I ran PBE calculations in the unnamed code for 9 crystals of two elements, and the table collects the resulting density and volume per atom. The mean atomic mass in the table follows from the formula alone, not from any calculation.

```
crystal   structure  density (g/cm³)  volume per atom (Å³)  mean atomic mass (u)
B3As             P1              3.8                 11.62                 26.84
MnSi3    Cu3Au type              4.3                 13.55                 34.80
NiGe           Pnma              7.9                 13.73                 65.66
NbP       NiAs type              6.4                 15.99                 61.94
W3Bi         I4/mmm             17.6                 17.95                190.12
Ti5Si        I4/mmm              3.8                 19.49                 44.57
Na3H     Cu3Au type              1.1                 26.29                 17.49
La4H           C2/m              6.0                 30.71                111.33
CaTl2        P4/nmm              8.0                 31.04                149.61
```

Crystals with a higher density mostly turn out to have a higher mean atomic mass as well. The rule does not hold for MnSi3 compared with Ti5Si. Its density is higher (4.3 g/cm³ versus 3.8 g/cm³), but its mean atomic mass is lower (34.80 u versus 44.57 u). The lower density of Ti5Si compared with MnSi3 comes down to volume alone. Its atoms are heavier, but they also take up more room, 19.49 Å³ per atom against 13.55 Å³. Dividing mean atomic mass by volume per atom gives the density, and the larger volume tips the balance. Nearly equal densities need not mean similar mean atomic masses. NiGe has 7.9 g/cm³ and 65.66 u, CaTl2 has 8.0 g/cm³ and 149.61 u.